Below are the lattice parameter a, minimum direct gap, density and minimum optical phonon frequency of 7 crystals of space group P6_3/mmc that contain sulfur. All values come from PBE calculations run in Quantum ESPRESSO.

\begin{tabular}{lrrrr}
\hline
crystal & a (Å) & minimum direct gap (eV) & density (g/cm³) & min. optical phonon at Γ (cm⁻¹) \\
\hline
NaS & 4.5189 & 1.21 & 2.0 & 60.2 \\
CaS & 4.8086 & 3.10 & 2.1 & 119.9 \\
NaNbS2 & 3.4270 & 1.36 & 4.1 & 51.6 \\
LiNbS2 & 3.3723 & 1.56 & 4.3 & 57.0 \\
ScTlS2 & 3.8037 & 1.69 & 5.5 & 31.8 \\
AlAuS2 & 3.5772 & 1.87 & 6.0 & 36.5 \\
Hf2SN2 & 3.6043 & 2.02 & 9.6 & 50.4 \\
\hline
\end{tabular}

For minimum optical phonon frequency, the range runs from 31.8 cm⁻¹ for ScTlS2 up to 119.9 cm⁻¹ for CaS. As a rule, a higher density goes along with a lower minimum optical phonon frequency in this table. Against this trend, Hf2SN2 has a higher density than ScTlS2 (9.6 g/cm³ and 5.5 g/cm³), but its minimum optical phonon frequency of 50.4 cm⁻¹ is higher than the 31.8 cm⁻¹ of ScTlS2.